Net spin moments per atom of crystals that contain ruthenium

Tabulated are calculated net spin moments per atom (PBE, CP2K) for 14 crystals that contain ruthenium. Geometries come from an earlier relaxation with PBEsol. The mean atomic mass requires no calculation beyond the formula.

| crystal | mean atomic mass (u) | net moment per atom (μB) |
|---|---|---|
| NbMn2RuO6 (R3) | 40 | 0.90 |
| La4Mn3RuSi4 (Pmm2) | 78 | 0.47 |
| MgRu2 (cubic Laves) | 75 | 0.28 |
| Na4IrRuO6 (C2) | 40 | 0.25 |
| Ba2RuSnO6 (Fm-3m) | 59 | 0.22 |
| Sr2NbRuO6 (C2/m) | 47 | 0.10 |
| La2ScRuO6 (P4/mmm) | 52 | 0.08 |
| TaIr2RuO8 (Cmm2) | 66 | 0.04 |
| TiRuO4 (Pmn2_1) | 35 | 0.02 |
| Sr3Ru2SnO9 (P4/mmm) | 49 | 0.00 |
| BaRu2PbO6 (I-42m) | 64 | 0.00 |
| CaRu2PbO6 (R3m) | 55 | 0.00 |
| CaRu2PbO6 (I-42m) | 55 | 0.00 |
| Co2NiCu2Ru3 (C222) | 76 | 0.00 |

The net spin moment per atom appears unrelated to the mean atomic mass within this set.